**Calculated maximum atomic spin moment and maximum gap near the Fermi level of point defects in crystals that contain aluminium**

For a first look at point defects in crystals that contain aluminium, the table shows the maximum atomic spin moment and maximum gap near the Fermi level of 9 of them, as calculated with HSE06 in the unnamed code.

| crystal | crystal structure | defect | max. spin moment of an atom (μB) | max. gap near the Fermi level (eV) |
|---|---|---|---|---|
| Al4C3 | R-3m | Fe-doped, cell of 49 atoms | 3.626 | 1.39 |
| Sr3Al2O6 | I4/mmm | P-doped, cell of 44 atoms | 0.440 | 1.97 |
| Mg2AlAgS4 | I-42m | Cu-doped, cell of 40 atoms | 0.540 | 2.33 |
| AlWO4 | C2/m | B-doped, cell of 36 atoms | 0.497 | 1.55 |
| Al4SeC2S | I-4 | Sb-doped, cell of 64 atoms | 0.265 | 0.88 |
| AlAgO2 | Pna2_1 | Zn-doped, cell of 32 atoms | 0.412 | 1.36 |
| NbAlO4 | C2/m | P-doped, cell of 48 atoms | 0.424 | 2.01 |
| MgAl2O4 | Cmcm | P-doped, cell of 70 atoms | 0.408 | 2.42 |
| Al2O3 | C2/m | P-doped, cell of 60 atoms | 0.383 | 2.90 |

The largest maximum gap near the Fermi level belongs to P-doped Al2O3 (2.90 eV), and the smallest to Sb-doped Al4SeC2S (0.88 eV). If you compare the maximum atomic spin moment with the maximum gap near the Fermi level, no clear pattern shows up in this table. Zn-doped AlAgO2 and P-doped MgAl2O4 are close in maximum atomic spin moment, 0.412 μB against 0.408 μB, yet they differ clearly in maximum gap near the Fermi level, 1.36 eV against 2.42 eV.